What follows are the calculated band gap and ionisation energy of 15 sheets that contain selenium. The method was LAK, and the program was VASP. The atomic positions and cells come from an earlier relaxation with PBE+D3(BJ).

| crystal | form | band gap (eV) | ionisation energy (eV) |
|---|---|---|---|
| Bi2Te2Se | 3 layers | 0.696 | 4.946 |
| WSe2 | 3 layers | 1.291 | 4.961 |
| WMoSe4 | 2 layers | 1.361 | 5.174 |
| Sb4Se5S | 2 layers | 1.254 | 5.207 |
| MoSe2 | 2 layers | 1.303 | 5.229 |
| Mo2Se3S | 2 layers | 1.373 | 5.594 |
| InSe | 4 layers | 1.920 | 5.707 |
| GaSe | turned 180°, Se over a hollow | 2.250 | 5.731 |
| Bi2TeSe2 | parallel, Se over Bi | 1.367 | 5.792 |
| HfSe2 | 4 layers | 0.893 | 5.839 |
| In2SeS | 2 layers | 2.229 | 5.874 |
| GeSeS | 2 layers | 0.361 | 6.149 |
| ZrHfSe2S2 | single layer | 1.115 | 6.170 |
| GeSn2Se6 | single layer | 0.967 | 6.176 |
| SnSe2 | single layer | 1.325 | 6.331 |

The band gap and the ionisation energy do not follow each other in any obvious way. On average, the ionisation energy is 5.332 eV for the 3 crystals that contain molybdenum. For the rest, it is 5.740 eV.